The following 9 crystals of space group Immm that contain nitrogen were calculated with optB88-vdW in CP2K, and the table reports their lattice parameter b and volume per atom.

| crystal | b (Å) | volume per atom (Å³) |
|---|---|---|
| Y2AlN3 | 4.85 | 12.937 |
| Lu2YN3 | 4.80 | 13.812 |
| YGa2N3 | 4.72 | 11.681 |
| YSc2N3 | 4.67 | 12.561 |
| YAl2N3 | 4.62 | 10.792 |
| Sc2AlN3 | 4.45 | 10.517 |
| TaNb2N3 | 4.41 | 10.821 |
| HfTi4N5 | 4.32 | 10.069 |
| AlGa2N3 | 4.22 | 9.419 |

In general, the lattice parameter b rises with the volume per atom, though not in every case. Lu2YN3 and Y2AlN3 run counter to this tendency. Lu2YN3 has the larger volume per atom of the two, 13.812 Å³ against 12.937 Å³, but a smaller lattice parameter b, 4.80 Å against 4.85 Å. The lattice parameter b is largest for Y2AlN3 and smallest for AlGa2N3, with values of 4.85 Å and 4.22 Å respectively.